Below are ionisation energy, electron affinity and minimum direct gap of 11 films that contain gallium. They come from PBEsol calculations run in GPAW 26.7.0. All structures come from an earlier relaxation with PBE.

```
crystal         crystal structure                    film  ionisation energy (eV)  electron affinity (eV)  minimum direct gap (eV)
GaInAsP(11-20)               P3m1                   4.1 Å                   5.470                     3.6                     1.95
AlGaAsN(11-20)                R3m                   3.6 Å                   5.643                     3.6                     2.23
Ga2BiP(11-20)                 R3m                   8.4 Å                   4.546                     3.9                     0.73
AlGaO3(100)                  C2/m                   5.9 Å                   6.903                     4.0                     2.94
GaInSb2(11-20)                R3m                   9.1 Å                   4.641                     4.0                     0.76
GaP(110)                        –  12 Å, P at the surface                   5.358                     4.2                     1.71
Al2GaInP4(010)                 Cm                   9.9 Å                   5.450                     4.4                     1.32
Ga2AsP(11-20)                P3m1                   5.9 Å                   5.425                     4.5                     1.37
GaPSe4(100)                   I-4                  12.0 Å                   5.857                     4.6                     1.36
Al4GaP5(100)                  I-4                  13.1 Å                   5.519                     4.7                     1.05
AlGaInAs3(010)               Imm2                   6.2 Å                   5.050                     4.8                     0.81
```

As a tendency, a higher ionisation energy goes with a larger minimum direct gap. Al4GaP5(100) and GaP(110) go against the tendency. The ionisation energy is higher for Al4GaP5(100), at 5.519 eV against 5.358 eV. Its minimum direct gap is still smaller, at 1.05 eV against 1.71 eV. A further exception is GaPSe4(100) compared with GaInAsP(11-20). The ionisation energy of GaPSe4(100) is higher: 5.857 eV versus 5.470 eV. Its minimum direct gap is still smaller: 1.36 eV versus 1.95 eV.